## Crystals that contain aluminium: bulk modulus, elastic constant C44 and formation energy

For 10 crystals that contain aluminium, the bulk modulus, elastic constant C44 and formation energy were calculated with MACE-MPA-0, using MACE 0.3.16. The values are given in the table below.

| crystal | structure | bulk modulus (GPa) | C44 (GPa) | formation energy (eV/atom) |
|---|---|---|---|---|
| LaAl2GaO6 | R3 | 180.8 | 62.3 | -2.8711 |
| TiAl2BiO6 | R3 | 148.3 | 54.7 | -2.5438 |
| AlPb2SbO6 | P4/mmm | 145.5 | 99.2 | -1.7726 |
| ScTi4AlN2 | P-6m2 | 131.6 | 31.0 | -1.0469 |
| Ta4Al3C6 | P6_3/mmc | 269.5 | 146.6 | -0.4080 |
| AlCuPt | P3m1 | 147.8 | 55.0 | -0.3619 |
| Al2CuRu3 | P4/mmm | 207.0 | 129.8 | -0.2787 |
| AlNi3C | Pm-3m | 185.1 | 47.3 | -0.2048 |
| AlFe3 | Cu3Au type | 166.4 | 122.7 | -0.1757 |
| AlGa2InSb4 | P3m1 | 46.8 | 20.9 | -0.1451 |

The highest elastic constant C44 in the table is found for Ta4Al3C6 (146.6 GPa), the lowest for AlGa2InSb4 (20.9 GPa). As a rule, the crystals with the higher bulk modulus are also those with the higher elastic constant C44. This does not hold for AlNi3C and AlPb2SbO6. The bulk modulus of AlNi3C is higher (185.1 GPa against 145.5 GPa), but its elastic constant C44 is lower (47.3 GPa against 99.2 GPa).